Calculated effective hole mass, minimum direct gap and effective electron mass of crystals that contain arsenic

The table covers 9 crystals that contain arsenic. Its columns give the effective hole mass, minimum direct gap and effective electron mass, as calculated with MVS in VASP 6.6.1. The geometries come from an earlier relaxation with r2SCAN. The mean atomic mass comes from the formula alone, not from the calculations.

| crystal | structure | mean atomic mass (u) | hole mass (mₑ) | minimum direct gap (eV) | electron mass (mₑ) |
|---|---|---|---|---|---|
| Ga2CuAsS2 | I-4m2 | 57 | 0.45 | 0.92 | 0.20 |
| ZnBiAsSe | R3m | 107 | 0.38 | 0.94 | 0.44 |
| Al2BAsP2 | P3m1 | 34 | 0.35 | 1.15 | 0.20 |
| Al2Ga2SbAs3 | Amm2 | 67 | 0.25 | 1.31 | 0.16 |
| ZnInAsSe | R3m | 84 | 0.25 | 1.52 | 0.14 |
| AlHgAsSe | R3m | 95 | 0.30 | 1.69 | 0.14 |
| ScZnAsSe | R3m | 66 | 1.61 | 2.41 | 1.03 |
| ZnAlAsSe | R3m | 62 | 0.34 | 2.86 | 0.35 |
| Al2InAsP2 | P3m1 | 51 | 0.34 | 2.88 | 0.34 |

Averaged over the 4 crystals that contain zinc, the effective electron mass is 0.49 mₑ. Averaged over the others, it is 0.21 mₑ. The table shows a tendency. The larger the effective electron mass, the larger the effective hole mass, in most cases. ZnAlAsSe and Ga2CuAsS2 are an exception. ZnAlAsSe has the larger effective electron mass (0.35 mₑ against 0.20 mₑ). Yet its effective hole mass is smaller, at 0.34 mₑ against 0.45 mₑ.